Calculated distance to the site's neighbours and density of states near the Fermi level for 14 point defects in crystals that contain molybdenum are given in the table. The calculations used LDA as implemented in GPAW.

```
crystal   crystal structure                      defect  mean distance to neighbours (Å)  DOS within 0.4 eV of the Fermi level (states/eV per atom)
HfMo2           cubic Laves                      25% Sc                            3.116                                                      0.658
BaMoO3     cubic perovskite                       25% K                            2.801                                                      0.342
Mo                      bcc                    6.25% Sr                            2.777                                                      0.639
TiMoSi2              Pmn2_1                      25% Zr                            2.669                                                      0.573
W3MoSi8                P2/m                    12.5% As                            2.638                                                      0.210
MoSiGe               Pmn2_1                       25% W                            2.613                                                      0.124
TaMoS4                P-6m2                      25% Cl                            2.512                                                      0.679
MoP                P6_3/mmc                       25% S                            2.421                                                      0.429
HfMoCO                 P3m1                      25% Nb                            2.263                                                      0.404
Ta2Mo3C5              P-6m2                       20% O                            2.221                                                      0.445
MoN                P6_3/mmc                      25% Zn                            2.153                                                      0.246
Ga2Mo2C            P6_3/mmc                       25% V                            1.999                                                      0.452
MoB2                 P6/mmm  Al-doped, cell of 24 atoms                            1.987                                                      0.477
WMoB4                   R3m                     6.25% C                            1.676                                                      0.287
```

Within this table, knowing the distance to the site's neighbours of a crystal tells one little about its density of states near the Fermi level. With distances to the site's neighbours of 2.669 Å and 2.638 Å, TiMoSi2 with 25% Zr and W3MoSi8 with 12.5% As hardly differ in this respect, whereas their densities of states near the Fermi level of 0.573 states/eV per atom and 0.210 states/eV per atom do. WMoB4 with 6.25% C shows the smallest distance to the site's neighbours (1.676 Å), and HfMo2 with 25% Sc the largest (3.116 Å).